For 14 crystals of space group Cmmm that contain oxygen, the table gives band gaps as calculated with LDA in GPAW. All structures come from an earlier relaxation with PBE, a different method. The mean atomic mass is not a result of the calculations but follows directly from the formula. Keep in mind that LDA usually gives band gaps smaller than those measured.

| crystal | mean atomic mass (u) | band gap (eV) |
|---|---|---|
| Nb2O5 | 37.97 | 1.5 |
| Pb2Br2O | 118.04 | 1.0 |
| ZrGeO4 | 37.98 | 1.1 |
| GePbO4 | 57.30 | 0.0 |
| TiIrO4 | 50.68 | 0.0 |
| HfGeO4 | 52.52 | 1.3 |
| HfTi3S4O4 | 42.86 | 0.0 |
| SrCaZr2O6 | 40.61 | 3.2 |
| TiGeO4 | 30.75 | 1.1 |
| Ba2Br2O | 90.09 | 2.9 |
| GeSnO4 | 42.56 | 0.5 |
| YNbO4 | 40.97 | 2.2 |
| NbRuO4 | 43.00 | 0.0 |
| Lu2YAl3O9 | 44.25 | 2.9 |

On average, the band gap is 0.4 eV for the 3 crystals that contain titanium and 1.5 eV for the others. In this table the band gap and the mean atomic mass show no clear relation.